## Computed elastic constant C44, c-axis phonon-limited resistivity at 300 K and c-axis product of resistivity and mean free path for crystals of space group P4mm

Listed here are elastic constant C44, c-axis phonon-limited resistivity at 300 K and c-axis product of resistivity and mean free path for 13 crystals of space group P4mm. The values were obtained from calculations with PBEsol in the unnamed plane-wave code.

| crystal | C44 (GPa) | c-axis phonon-limited resistivity at 300 K (μΩ cm) | c-axis product of resistivity and mean free path (×10⁻¹⁶ Ω m²) |
|---|---|---|---|
| Ta2Si3Ge | 187.26 | 13.06 | 16.507 |
| TiAlAg2 | 70.27 | 20.35 | 11.106 |
| TaAl3Rh2 | 127.46 | 56.30 | 19.043 |
| CuAgIrRu | 113.66 | 12.60 | 16.640 |
| Al3NiCuRu | 110.74 | 15.39 | 14.359 |
| TaAlCoIr | 139.92 | 12.24 | 9.173 |
| Ta2CuRu | 116.00 | 32.42 | 18.019 |
| TaCuW2 | 112.82 | 15.97 | 17.124 |
| TiCuRuW | 128.14 | 41.32 | 36.283 |
| AlCu2Ag | 82.28 | 6.12 | 8.583 |
| TiNbAlW | 81.99 | 55.39 | 28.041 |
| TaAlCoRh | 128.85 | 14.36 | 9.210 |
| Al3NiPtIr | 116.13 | 14.53 | 15.190 |

The elastic constant C44 ranges from 70.27 GPa for TiAlAg2 to 187.26 GPa for Ta2Si3Ge. No clear relation between the c-axis phonon-limited resistivity at 300 K and the elastic constant C44 is seen in this table. The 3 crystals that contain silver have a mean elastic constant C44 of 88.74 GPa, against 124.93 GPa for the remaining crystals.